Each row is one of 6 films that contain phosphorus, and the columns give its minimum direct gap and electron affinity as calculated with r2SCAN+D3(BJ) using GPAW 26.7.0. The structures themselves were relaxed with r2SCAN, not with the method used for the values.

```
crystal         crystal structure    film  minimum direct gap (eV)  electron affinity (eV)
BP(110)               zinc blende   6.4 Å                     1.80                    5.10
AlGa2As2P(010)               Imm2   7.9 Å                     1.80                    4.06
AlGaPN(11-20)                P3m1   8.7 Å                     1.10                    4.09
Al3As2P(11-20)               P3m1   9.9 Å                     1.41                    4.48
AlGaInP3(010)                  Cm   7.9 Å                     1.90                    4.02
AlP(10-10)               wurtzite  13.4 Å                     2.32                    3.82
```

The minimum direct gap ranges from 1.10 eV for AlGaPN(11-20) up to 2.32 eV for AlP(10-10). In most cases a crystal with a larger electron affinity than another has a smaller minimum direct gap. Not every pair follows this. For BP(110) and AlGaPN(11-20) the electron affinity is 5.10 eV and 4.09 eV, and the minimum direct gap is 1.80 eV and 1.10 eV, so BP(110) has the larger electron affinity but the larger minimum direct gap.